Crystals that contain tin: bulk modulus and transverse speed of sound

For 8 crystals that contain tin, bulk modulus and transverse speed of sound were calculated with PW91, using SIESTA. The results are tabulated below.

| crystal | bulk modulus (GPa) | transverse speed of sound (km/s) |
|---|---|---|
| SnSe (rock salt) | 49.42 | 2.241 |
| Sr2NbSnO6 (P4/mmm) | 113.49 | 3.601 |
| MgSnN2 (R3m) | 108.08 | 3.314 |
| SnO (rock salt) | 98.37 | 2.239 |
| SiSn (P3m1) | 56.19 | 2.944 |
| Ba2SnPbO6 (P4/mmm) | 112.41 | 3.174 |
| SiSn (zinc blende) | 58.59 | 2.991 |
| SiSn (wurtzite) | 55.73 | 2.902 |

Of all entries, Sr2NbSnO6 shows the highest transverse speed of sound (3.601 km/s) and SnO the lowest (2.239 km/s). Bulk modulus and transverse speed of sound tend to rise together: where bulk modulus is higher, transverse speed of sound is usually higher. Compare SnO and SiSn (P3m1): bulk modulus is 98.37 GPa and 56.19 GPa, transverse speed of sound is 2.239 km/s and 2.944 km/s. So SnO has the higher bulk modulus but the lower transverse speed of sound.